## Table of band gap, density and formation energy for crystals that contain phosphorus

This section collects band gap, density and formation energy for 11 crystals that contain phosphorus. All values are my own r2SCAN results from GPAW.

| crystal | structure | band gap (eV) | density (g/cm³) | formation energy (eV/atom) |
|---|---|---|---|---|
| GaAlP2 | P-4m2 | 1.9 | 3.20 | −0.630 |
| YGa7P8 | P3m1 | 1.2 | 3.94 | −0.547 |
| Al2Ga2SbAs2P | Cm | 0.8 | 4.33 | −0.445 |
| HgP2 | P2_1/c | 0.3 | 6.20 | 0.002 |
| In4SbAsP2 | Pm | 0.0 | 5.22 | −0.312 |
| Cs2PbPBr | Cmmm | 0.0 | 4.45 | −0.753 |
| MnFeP | P-62m | 0.0 | 6.75 | −0.514 |
| Ta3Nb3As5P | Cm | 0.0 | 9.86 | −0.776 |
| WP | rock salt | 0.0 | 11.79 | 0.424 |
| K2Pb3P | R-3m | 0.0 | 6.48 | −0.208 |
| Nb3AsP2 | C2 | 0.0 | 6.98 | −1.004 |

As a rule, a higher density goes with a smaller band gap here, with some exceptions. HgP2 and Cs2PbPBr go against this: HgP2 has the higher density of the two (6.20 g/cm³ against 4.45 g/cm³), yet its band gap is larger (0.3 eV against 0.0 eV). Of all entries, WP shows the highest density (11.79 g/cm³) and GaAlP2 the lowest (3.20 g/cm³). The 3 crystals that contain gallium have a mean density of 3.82 g/cm³, against 7.22 g/cm³ for the others. Some of these crystals exist only on paper, and calculations of this kind do not show which of them can be made.